# Maximum gap near the Fermi level and change in volume per atom results for point defects in crystals that contain tellurium

This record gives calculated maximum gap near the Fermi level and change in volume per atom for 9 point defects in crystals that contain tellurium. The calculations were run in the unnamed plane-wave code with PBEsol.

| crystal | crystal structure | defect | max. gap near the Fermi level (eV) | change in volume (%) |
|---|---|---|---|---|
| ZnTe | P6_422 | Se-doped, cell of 24 atoms | 0.396 | −1.71 |
| Pb2TeSe | P-1 | P-doped, cell of 32 atoms | 0.340 | −1.23 |
| LaBiTe2O | P4/nmm | Se-doped, cell of 30 atoms | 0.543 | −1.16 |
| Zn6Te3SeS2 | P31m | Li-doped, cell of 36 atoms | 0.606 | −0.35 |
| ZnCd4Te4Se | I-4m2 | Al-doped, cell of 50 atoms | 0.589 | −0.01 |
| CdTe | zinc blende | Bi-doped, cell of 32 atoms | 0.411 | 0.35 |
| MgHgTe2 | I-42d | Cl-doped, cell of 40 atoms | 0.816 | 0.82 |
| AlAgTe2 | I-42d | Hg-doped, cell of 32 atoms | 0.960 | 0.89 |
| ZnCdTe2 | Cm | Al-doped, cell of 32 atoms | 0.769 | 1.26 |

The largest change in volume per atom in the table belonged to Al-doped ZnCdTe2, at 1.26 %, and the smallest to Se-doped ZnTe, at −1.71 %. Crystals with a larger change in volume per atom generally had a larger maximum gap near the Fermi level as well. Bi-doped CdTe and Li-doped Zn6Te3SeS2 went against this trend. Bi-doped CdTe had the larger change in volume per atom of the two (0.35 % against −0.35 %), yet its maximum gap near the Fermi level was smaller: 0.411 eV against 0.606 eV.